Band gaps for a set of crystals of space group R3m

For 7 crystals of space group R3m, band gaps were computed at the LDA level using VASP and are summarized in the table. Structural relaxation was performed with PBEsol before the property calculations. The mean atomic mass column is obtained from composition alone, not from the calculations.

```
crystal,mean atomic mass (u),band gap (eV)
Al2CS,24.51,0.784
K2BrClO6,28.95,4.288
ZnSiCS,34.38,0.826
HfSi4C5,35.09,1.171
CoNi2Cu2,60.68,0.000
Al2Ga2PdGe,62.08,0.000
NiPd2Pt,116.65,0.000
```

Crystals with a higher mean atomic mass tend to have a smaller band gap. HfSi4C5 deviates from this trend: its mean atomic mass (35.09 u) exceeds that of Al2CS (24.51 u), yet its band gap (1.171 eV) is larger than that of Al2CS (0.784 eV).